Point defects in crystals that contain zinc: change in volume per atom and distance to the site's neighbours from calculation

Using Quantum ESPRESSO at the PBE level, the change in volume per atom and distance to the site's neighbours were worked out for 12 point defects in crystals that contain zinc, as the table shows.

| crystal | crystal structure | defect | change in volume (%) | mean distance to neighbours (Å) |
|---|---|---|---|---|
| MgZn4O5 | Cm | Al-doped, cell of 30 atoms | -0.191 | 1.8110 |
| Mg6ZnSnO8 | C2/m | 16.7% Al | 1.391 | 1.9416 |
| MgZnO2 | P3m1 | 25% Ga | 1.677 | 2.0052 |
| ZnGeN2 | R3m | S-doped, cell of 28 atoms | 5.895 | 2.3577 |
| Zn6Te2SeS3 | P3m1 | As-doped, cell of 36 atoms | 0.286 | 2.4138 |
| Zn2SeS | Pmn2_1 | 25% As | 1.774 | 2.4299 |
| Zn3Se2S | P3m1 | As-doped, cell of 24 atoms | -0.282 | 2.4311 |
| ZnCuS2 | P-4m2 | 25% In | 3.792 | 2.4734 |
| ZnBe4Pd | F-43m | Ni-doped, cell of 24 atoms | -1.504 | 2.5418 |
| ZnCd2S3 | P3m1 | In-doped, cell of 24 atoms | 1.680 | 2.5636 |
| MnZn | CsCl type | Au-doped, cell of 32 atoms | 1.228 | 2.6842 |
| Zn | hcp | 2.78% Cd | 2.895 | 2.8682 |

Among these crystals, Zn with 2.78% Cd had the largest distance to the site's neighbours, at 2.8682 Å, and Al-doped MgZn4O5 the smallest, at 1.8110 Å. The changes in volume per atom did not follow the distances to the site's neighbours in any evident way.